Here we give the distance to the site's neighbours, change in volume per atom and substitution energy for 14 selenium-doped crystals. These are calculated values, obtained with PBE in VASP 6.6.1.

```
crystal   crystal structure                                                                defect  mean distance to neighbours (Å)  change in volume (%)  substitution energy (eV)
S                    P3_221                                            Se-doped, cell of 27 atoms                            2.231                   0.0                       0.1
B2PN                  P-4m2                                            Se-doped, cell of 32 atoms                            2.009                   1.4                       2.7
Al4AsP3               P-4m2   Se-doped, +1.5% biaxial strain in the (001) plane, cell of 32 atoms                            2.562                  -0.2                       0.6
AlInSbP                 R3m                                            Se-doped, cell of 28 atoms                            2.685                  -1.0                      -0.8
Mg2PCl                  R3m  Se-doped, +1.2% biaxial strain in the (0001) plane, cell of 28 atoms                            2.621                   1.8                       0.5
NiS               NiAs type                                            Se-doped, cell of 36 atoms                            2.477                   0.9                       0.1
Al2AsP                 P3m1  Se-doped, +1.2% biaxial strain in the (0001) plane, cell of 36 atoms                            2.573                  -0.2                       0.7
InTe              rock salt                                            Se-doped, cell of 32 atoms                            3.041                  -0.9                      -0.2
TeS3                  Im-3m                                            Se-doped, cell of 32 atoms                            2.638                  -1.1                      -0.1
GaSb            zinc blende                                            Se-doped, cell of 32 atoms                            2.660                   0.0                      -0.1
Cd3HgTe4                R3m                                            Se-doped, cell of 32 atoms                            2.737                  -1.2                      -0.2
AgCl              rock salt                                            Se-doped, cell of 32 atoms                            2.649                   1.6                       1.2
Ga3Sb2P                P3m1                                            Se-doped, cell of 36 atoms                            2.707                   1.4                      -0.2
Ir2P           antifluorite                                            Se-doped, cell of 24 atoms                            2.488                   1.6                       2.9
```

On the whole, the higher the substitution energy, the smaller the distance to the site's neighbours. The rule does not hold for every pair. Although Se-doped AgCl has the higher substitution energy (1.2 eV, compared with 0.1 eV for Se-doped S), its distance to the site's neighbours of 2.649 Å is larger than the 2.231 Å of Se-doped S. Mean distance to the site's neighbours: 2.805 Å for the 3 crystals that contain tellurium, 2.515 Å for all others.

Here the defects carry no charge, and the energies refer to atoms taken from or given to the pure elements.